Data brief on crystals of space group P1 that contain nitrogen: lattice parameter b, mean nearest-neighbour distance, lattice parameter c and band gap

For 14 crystals of space group P1 that contain nitrogen, I give the lattice parameter b, mean nearest-neighbour distance, lattice parameter c and band gap below. These are calculated values, obtained with PBEsol as implemented in GPAW 26.7.0.

| crystal | b (Å) | mean nearest-neighbour distance (Å) | c (Å) | band gap (eV) |
|---|---|---|---|---|
| Si6Ge3Sn3N16 | 8.157 | 1.777 | 8.1720 | 2.54 |
| Zn4SiGeSn2N8 | 5.593 | 1.898 | 6.5059 | 1.22 |
| Zn4Si2GeSnN8 | 5.430 | 1.858 | 6.4191 | 1.87 |
| YSc2AlN4 | 6.323 | 2.142 | 6.3932 | 0.34 |
| YScAl2N4 | 6.180 | 2.076 | 6.3108 | 0.92 |
| HfSi2Ge2SnN8 | 5.843 | 1.807 | 6.0540 | 1.47 |
| Ti2SiGeN4O2 | 5.668 | 1.756 | 5.6883 | 2.48 |
| SiGe2PbN4O2 | 5.619 | 1.779 | 5.6450 | 1.60 |
| TiGe3N4O2 | 5.628 | 1.809 | 5.6347 | 2.86 |
| TiSiGe2N4O2 | 5.550 | 1.749 | 5.5495 | 2.67 |
| TiSi2GeN4O2 | 5.491 | 1.711 | 5.5079 | 2.64 |
| Al3In2BN6 | 5.462 | 1.808 | 5.4745 | 2.29 |
| Ta4Nb2CN2 | 5.297 | 2.151 | 5.2981 | 0.00 |
| Al3InB2N6 | 5.205 | 1.712 | 5.2201 | 3.15 |

Where the lattice parameter b is larger, the lattice parameter c is usually larger too. TiGe3N4O2 and Zn4Si2GeSnN8 do not fit the tendency. With 5.628 Å against 5.430 Å, TiGe3N4O2 has the larger lattice parameter b, while its lattice parameter c of 5.6347 Å is smaller than the 6.4191 Å of Zn4Si2GeSnN8. Likewise, HfSi2Ge2SnN8 and Zn4SiGeSn2N8 do not follow the pattern. The larger lattice parameter b belongs to HfSi2Ge2SnN8 (5.843 Å vs. 5.593 Å for Zn4SiGeSn2N8), while the lattice parameter c of HfSi2Ge2SnN8, 6.0540 Å, is smaller than that of Zn4SiGeSn2N8, 6.5059 Å. I find the largest lattice parameter c for Si6Ge3Sn3N16 (8.1720 Å) and the smallest for Al3InB2N6 (5.2201 Å).